Calculated band gaps for crystals of two elements

I ran HSE06 calculations in VASP for 15 crystals of two elements, and the table gives their band gaps. The crystal structures used here had been relaxed beforehand with r2SCAN+rVV10. I did not calculate the mean atomic mass. It comes directly from the chemical formula.

```
crystal  structure  mean atomic mass (u)  band gap (eV)
MoH6         Im-3m                    15           0.00
MgC2        rutile                    16           3.72
MoO3          Cmcm                    36           1.10
GaN          P-6m2                    42           2.60
MoCl6        Im-3m                    44           2.25
Se2C          Cmce                    57           2.57
Se2C          Pbcn                    57           2.77
SnS      NiAs type                    75           0.00
GeSe          P3m1                    76           0.52
BaO         P4/nmm                    77           4.86
RuSe4         C2/m                    83           0.00
Te2C          Cmce                    89           0.88
GeTe          Ibam                   100           0.39
PbO       wurtzite                   112           2.32
Tl2O          R-3m                   142           1.01
```

Knowing the mean atomic mass of a crystal in this set says little about its band gap.